Calculated defect formation energy, outward shift of the neighbours and maximum shift of a host atom for point defects in crystals that contain scandium

Using MACE with MACE-MPA-0, we computed the defect formation energy, outward shift of the neighbours and maximum shift of a host atom of 11 point defects in crystals that contain scandium. The results are listed in the table.

```
crystal,crystal structure,defect,defect formation energy (eV),mean outward shift of neighbours (Å),max. shift of a host atom (Å)
Mg2Sc,P6_3/mmc,"Sc vacancy, cell of 23 atoms",1.58,-0.02,0.05
ScAl2N3,P6_3mc,"N vacancy (next to 1 Al and 3 Sc), cell of 47 atoms",4.37,-0.02,0.09
ScInN2,P2/m,"In vacancy (site 2 of 2), cell of 23 atoms",2.37,0.11,0.11
Sc4InN5,R-3m,"N vacancy (site 3 of 3), cell of 29 atoms",3.63,0.14,0.14
MgSc2O4,spinel,"Mg vacancy, cell of 27 atoms",7.99,0.15,0.15
YSc5N6,P-3m1,"N vacancy (site 2 of 3), cell of 35 atoms",2.95,0.14,0.15
Sc5AlN6,P2/m,"N vacancy (site 3 of 4), cell of 23 atoms",3.41,0.08,0.17
Sc2GaInO6,R3,"In vacancy, cell of 39 atoms",7.18,0.18,0.23
ScGa2InO6,P3m1,"O vacancy (next to 4 Ga), cell of 29 atoms",4.02,0.25,0.26
ScZnInO4,R3m,"In vacancy, cell of 27 atoms",7.30,0.31,0.46
MgSc2Se4,spinel,"Sc vacancy, cell of 27 atoms",5.96,0.19,0.83
```

I found that a larger maximum shift of a host atom usually went together with a larger outward shift of the neighbours. The trend was broken by the N vacancy in Sc5AlN6 and the N vacancy in Sc4InN5: although the maximum shift of a host atom of the N vacancy in Sc5AlN6 (0.17 Å) was larger than that of the N vacancy in Sc4InN5 (0.14 Å), its outward shift of the neighbours (0.08 Å) was smaller than that of the N vacancy in Sc4InN5 (0.14 Å). The maximum shift of a host atom ranged from 0.05 Å for the Sc vacancy in Mg2Sc to 0.83 Å for the Sc vacancy in MgSc2Se4. Only neutral defects were considered, with energies given relative to exchanging atoms with the pure elements.